HSE06@PBE calculations in GPAW give the maximum gap near the Fermi level and maximum atomic spin moment of the 14 point defects in crystals that contain nitrogen listed here. These calculations use structures previously relaxed with r2SCAN.

```
crystal	crystal structure	defect	max. gap near the Fermi level (eV)	max. spin moment of an atom (μB)
SrMg2N2	P4mm	C-doped, cell of 40 atoms	1.35	0.18
Al2GaInN4	Pm	Al vacancy (site 2 of 2), cell of 31 atoms	1.39	0.23
Al3Ga5N8	P3m1	Ga vacancy (site 5 of 5), cell of 47 atoms	1.46	0.27
Si3Ge3N8	P-6	N-on-Ge antisite, cell of 28 atoms	1.48	0.21
Ge2SiN4	I-42d	Si vacancy, cell of 27 atoms	1.54	0.27
Zr3Si3N8	R3	N vacancy (next to 1 Si), cell of 27 atoms	1.70	0.20
Mg2SiGeN4	I-4	Si vacancy, cell of 39 atoms	1.76	0.28
Ge3N4	P31c	C-doped, cell of 28 atoms	1.96	0.25
AlGaB2N4	Amm2	N vacancy (next to 2 Al and 2 B), cell of 31 atoms	1.99	0.06
Si5GeN8	Pm	N vacancy (site 2 of 8), cell of 27 atoms	2.10	0.21
NaNO3	R-3c	Hg-doped, cell of 40 atoms	2.65	0.33
NaNO2	Imm2	12.5% C	2.75	0.18
Si3N4	P6_3/m	C-doped, cell of 28 atoms	3.19	0.23
BN	–	N vacancy, sheet, cell of 31 atoms	3.45	0.04
```

Sorting by maximum gap near the Fermi level leaves the maximum atomic spin moment without any clear pattern. At 3.45 eV, the maximum gap near the Fermi level of the N vacancy in BN is the largest in the table. At 1.35 eV, that of C-doped SrMg2N2 is the smallest.